Point defects in crystals that contain tellurium: maximum gap near the Fermi level and distance to the site's neighbours

This table lists 11 point defects in crystals that contain tellurium. For each one it gives the maximum gap near the Fermi level and distance to the site's neighbours. All values were calculated with PBEsol in GPAW.

| crystal | crystal structure | defect | max. gap near the Fermi level (eV) | mean distance to neighbours (Å) |
|---|---|---|---|---|
| ZnCdTe2 | P3m1 | Se-doped, cell of 36 atoms | 0.78 | 2.591 |
| ZnTe | zinc blende | Ag-doped, cell of 32 atoms | 1.17 | 2.694 |
| WTe2 | – | Se-doped, sheet, cell of 36 atoms | 1.23 | 2.530 |
| Cd4Te3Se | R3m | Sb-doped, cell of 32 atoms | 0.37 | 2.744 |
| GeSb2Te3Se | – | P-doped, sheet, cell of 28 atoms | 0.35 | 2.917 |
| Bi2Te3 | – | 7.14% Si, sheet | 0.42 | 2.845 |
| GeTe | R3m | Se-doped, cell of 32 atoms | 0.36 | 2.901 |
| Ge2TeSe | Cm | 11.1% Sb | 0.29 | 2.872 |
| MgZn5Te2S4 | P3m1 | 8.33% N | 0.60 | 1.967 |
| MoTeS | – | 25% P, sheet | 0.54 | 2.385 |
| TeSO6 | R-3 | V-doped, cell of 32 atoms | 1.53 | 1.894 |

Put the maximum gap near the Fermi level next to the distance to the site's neighbours. Mostly, when one goes up, the other goes down. The trend isn't perfect. Compare Ag-doped ZnTe with MoTeS with 25% P. Maximum gap near the Fermi level: 1.17 eV and 0.54 eV. Distance to the site's neighbours: 2.694 Å and 2.385 Å. So Ag-doped ZnTe has the larger maximum gap near the Fermi level, but its distance to the site's neighbours is larger. The maximum gap near the Fermi level runs from 0.29 eV for Ge2TeSe with 11.1% Sb up to 1.53 eV for V-doped TeSO6. Average the maximum gap near the Fermi level over the 3 crystals that contain germanium. You get 0.33 eV. Over the rest, 0.83 eV.